**Survey of density and volume per atom across crystals that contain aluminium**

The density and volume per atom tabulated here were calculated for 14 crystals that contain aluminium. The calculations used PBE and were run in the unnamed code. The mean atomic mass listed here requires no calculation beyond averaging the atomic masses in the formula.

```
crystal	structure	mean atomic mass (u)	density (g/cm³)	volume per atom (Å³)
Ti3Al	Pmma	42.65	4.2	16.82
Al3S4I	P1	42.01	2.2	32.28
Ti3AlC	Pm-3m	36.52	4.2	14.60
AlH2	Cmmm	9.67	1.8	8.92
BaAl2Os	R-3m	95.38	6.4	24.64
AlO4	P-43m	18.20	2.4	12.63
V2AlC	P-3m1	35.22	4.8	12.22
LaAlO3	R-3c	42.78	6.4	11.16
AlN	Cm	20.49	3.2	10.67
Cs2Al	P4/nmm	97.60	2.6	63.45
Al2Au	P6/mmm	83.64	7.7	17.98
Al3B2P5	I-4m2	25.74	2.5	16.96
TaAl5N6	P4/mmm	33.33	6.1	9.03
Al2Cu	I4/mcm	39.17	4.4	14.91
```

On balance, a higher mean atomic mass goes with a larger volume per atom in this set. One departure from the trend involves LaAlO3 and Al3B2P5. The mean atomic mass is 42.78 u for LaAlO3 and 25.74 u for Al3B2P5, whereas the volume per atom is 11.16 Å³ and 16.96 Å³ respectively, so the volume per atom of LaAlO3 is smaller despite its higher mean atomic mass. The volume per atom ranges from 8.92 Å³ for AlH2 up to 63.45 Å³ for Cs2Al.